The distance to the site's neighbours and change in volume per atom in this table belong to 10 point defects in crystals that contain silver and result from calculations with MACE-MPA-0 in MACE 0.3.16.

| crystal | crystal structure | defect | mean distance to neighbours (Å) | change in volume (%) |
|---|---|---|---|---|
| AgSnSe2 | R-3m | 14.3% Pb | 3.03 | 0.74 |
| ZnAg2GeSe4 | I-4 | B-doped, cell of 40 atoms | 2.11 | -2.63 |
| Li3Ag5 | P3m1 | 5% Zn | 2.90 | -0.61 |
| Ag | C2/m | 12.5% Pt | 2.92 | -2.60 |
| LiAg2Sn | Heusler | 6.25% Cd | 2.94 | 0.97 |
| ZnAg2GeTe4 | I-4 | Bi-doped, cell of 32 atoms | 2.79 | 0.18 |
| In7Ag4Bi | Amm2 | 3.57% Cd | 3.44 | -0.29 |
| AgCSN | Pnnm | 25% Se | 1.82 | 2.25 |
| AgPt3 | Cu3Au type | 16.7% Ga | 2.82 | -0.43 |
| In5AgS8 | F-43m | 20% Zn | 2.55 | -3.05 |

Knowing the change in volume per atom of a crystal here tells you little about its distance to the site's neighbours. The change in volume per atom is largest for AgCSN with 25% Se, at 2.25 %, and smallest for In5AgS8 with 20% Zn, at -3.05 %.